Calculated formation energy, elastic constant C12 and shear modulus are given for 13 crystals of space group R-3m. The calculations used PBEsol and were run in VASP.

```
crystal     formation energy (eV/atom)  C12 (GPa)  shear modulus (GPa)
Si5PbN8                         -0.565      132.3                188.8
Hf2Al3Ir                        -0.705       93.7                100.0
Y3GaN4                          -1.397      135.6                 71.8
Zn2SeS                          -0.465       66.3                 43.1
LiScS2                          -1.829       34.4                 40.1
LiInSe2                         -0.811       29.0                 30.2
SnPb4Te3S2                      -0.400       26.1                 28.9
LuTeF                           -2.426       45.0                 27.5
ZnPbSe2                         -0.442       53.9                 23.6
YTlTe2                          -1.032       16.9                 21.7
Li3AgH4F8                       -2.076       28.7                 14.8
K3Cu3Sb2                        -0.179       13.9                 11.3
NaAgF2                          -1.790       44.2                  4.6
```

Of the crystals listed, Y3GaN4 has the highest elastic constant C12, at 135.6 GPa, and K3Cu3Sb2 the lowest, at 13.9 GPa. There is a tendency for the shear modulus to be higher in crystals whose elastic constant C12 is higher, with some exceptions. The tendency does not hold for NaAgF2 compared with SnPb4Te3S2. With a higher elastic constant C12 (44.2 GPa, against 26.1 GPa for SnPb4Te3S2), NaAgF2 has a lower shear modulus, 4.6 GPa against 28.9 GPa.